Below, the degree of spin polarisation near the Fermi level and volume per atom are listed for 10 crystals that contain chromium. These values were obtained from calculations with PBE in VASP 6.6.1.

```
crystal       structure  degree of spin polarisation (%)  volume per atom (Å³)
Ti4CrN5            R-3m                                4                   9.4
CrWN2              Imm2                               39                   9.5
CrW3N4             R-3m                               15                  10.0
Ca2TiCrO6        P4/mmm                               99                  11.3
Pr2VCrO6         P4/mmm                               96                  11.6
CrInFeO4            R3m                               55                  12.2
HfCrN              Cmmm                               10                  12.5
Ba2CrNiO6        P4/mmm                               18                  13.1
CrRh3        Cu3Au type                               36                  13.6
SrCrCdBiSe6       F-43m                               30                  28.4
```

In this table, the volume per atom does not follow the degree of spin polarisation near the Fermi level in any clear way. The volume per atom ranges from 9.4 Å³ for Ti4CrN5 to 28.4 Å³ for SrCrCdBiSe6.

It should be kept in mind that these calculations do not establish whether every crystal listed can be made. Some are known only on paper.